Surface energy and mean nearest-neighbour distance for a set of films that contain nickel

All values in the table below are results of calculations with PET-OMat-S in UPET. They give the surface energy and mean nearest-neighbour distance of 9 films that contain nickel.

```
crystal         crystal structure    film  surface energy (J/m²)  mean nearest-neighbour distance (Å)
In2Ni3Bi2(001)               C2/m  10.5 Å                   0.49                                2.614
InNi2Bi(100)               Pmn2_1   4.0 Å                   0.61                                2.519
CoNi2(0001)                 P-3m1  12.0 Å                   1.89                                2.456
NiSiGe(110)          half-Heusler   5.9 Å                   1.00                                2.385
NiSi(010)                    Pmmn   8.1 Å                   1.67                                2.315
Ni2SiGe(100)               Pmn2_1   8.4 Å                   1.52                                2.297
Co2NiSi6(100)              I4/mmm   3.8 Å                   1.51                                2.294
Fe2CoNiB2(110)               Fmm2   7.1 Å                   2.45                                2.014
CoNiB2(110)                  Amm2   4.1 Å                   1.70                                1.889
```

With respect to the surface energy, the extremes are Fe2CoNiB2(110) at 2.45 J/m² and In2Ni3Bi2(001) at 0.49 J/m². The surface energy and the mean nearest-neighbour distance tend to move in opposite directions across the table. Of CoNi2(0001) and Co2NiSi6(100), it is CoNi2(0001) that has the higher surface energy (1.89 J/m², against 1.51 J/m² for Co2NiSi6(100)). Its mean nearest-neighbour distance, however, is larger: 2.456 Å against 2.294 Å. The 4 crystals that contain cobalt have a mean surface energy of 1.89 J/m². For the remaining crystals the mean is 1.06 J/m².